Below are 8 sheets that contain chlorine with their work function, layer spacing and density of states near the Fermi level. The values were calculated with rev-vdW-DF2, using VASP 6.6.1.

```
crystal	form	work function (eV)	layer spacing (Å)	DOS within 0.2 eV of the Fermi level (states/eV per atom)
CuCl2	3 layers	6.724	5.7111	0.40
FeCuCl4	2 layers	6.390	5.7949	0.61
CdFeCl4	2 layers	5.731	5.8291	0.65
MnFeCl4	2 layers	5.775	5.8557	0.66
FeCl2	parallel, Cl over a deeper Cl	5.692	5.8896	0.80
VCl3	2 layers	5.987	5.7668	0.97
FeClO	2 layers	6.586	7.8284	1.04
YCl	2 layers	4.963	9.3451	1.65
```

There is a tendency for the layer spacing to be larger in crystals whose density of states near the Fermi level is higher. VCl3 and CdFeCl4 go against this. The density of states near the Fermi level of VCl3 is higher (0.97 states/eV per atom against 0.65 states/eV per atom), but its layer spacing is smaller (5.7668 Å against 5.8291 Å).